### Table of density and density of states near the Fermi level for crystals that contain copper

Calculated values of density and density of states near the Fermi level for 12 crystals that contain copper follow. Method: PBEsol. Program: Quantum ESPRESSO 7.5.

```json
[
  {"crystal": "Cu4Au3", "structure": "Imm2", "density (g/cm³)": 14.49, "DOS within 0.2 eV of the Fermi level (states/eV per atom)": 0.271},
  {"crystal": "NaCu2", "structure": "cubic Laves", "density (g/cm³)": 5.59, "DOS within 0.2 eV of the Fermi level (states/eV per atom)": 0.271},
  {"crystal": "CuScO2", "structure": "P4/mmm", "density (g/cm³)": 5.70, "DOS within 0.2 eV of the Fermi level (states/eV per atom)": 0.284},
  {"crystal": "Al3CuRu", "structure": "I4mm", "density (g/cm³)": 6.05, "DOS within 0.2 eV of the Fermi level (states/eV per atom)": 0.285},
  {"crystal": "Zn2CuAuSi2", "structure": "F222", "density (g/cm³)": 8.25, "DOS within 0.2 eV of the Fermi level (states/eV per atom)": 0.317},
  {"crystal": "CuAu3", "structure": "Pmm2", "density (g/cm³)": 17.23, "DOS within 0.2 eV of the Fermi level (states/eV per atom)": 0.319},
  {"crystal": "AlCuAgPt", "structure": "Pmmm", "density (g/cm³)": 11.53, "DOS within 0.2 eV of the Fermi level (states/eV per atom)": 0.370},
  {"crystal": "CoCu3Sn4", "structure": "P-3m1", "density (g/cm³)": 8.48, "DOS within 0.2 eV of the Fermi level (states/eV per atom)": 0.412},
  {"crystal": "Mg3Cu3P4", "structure": "P-43m", "density (g/cm³)": 3.70, "DOS within 0.2 eV of the Fermi level (states/eV per atom)": 0.468},
  {"crystal": "NiCu3", "structure": "Cu3Au type", "density (g/cm³)": 9.41, "DOS within 0.2 eV of the Fermi level (states/eV per atom)": 0.534},
  {"crystal": "ScCu2PS2", "structure": "I4/mmm", "density (g/cm³)": 4.17, "DOS within 0.2 eV of the Fermi level (states/eV per atom)": 0.741},
  {"crystal": "Hf2CoCu", "structure": "P4/mmm", "density (g/cm³)": 12.75, "DOS within 0.2 eV of the Fermi level (states/eV per atom)": 0.823}
]
```

The density of states near the Fermi level of Zn2CuAuSi2 (0.317 states/eV per atom) nearly matches that of CuAu3 (0.319 states/eV per atom), while the density differs clearly, 8.25 g/cm³ against 17.23 g/cm³. No clear link between density of states near the Fermi level and density appears here. Mean density of states near the Fermi level: 0.302 states/eV per atom for the 3 crystals that contain gold, 0.465 states/eV per atom for the rest.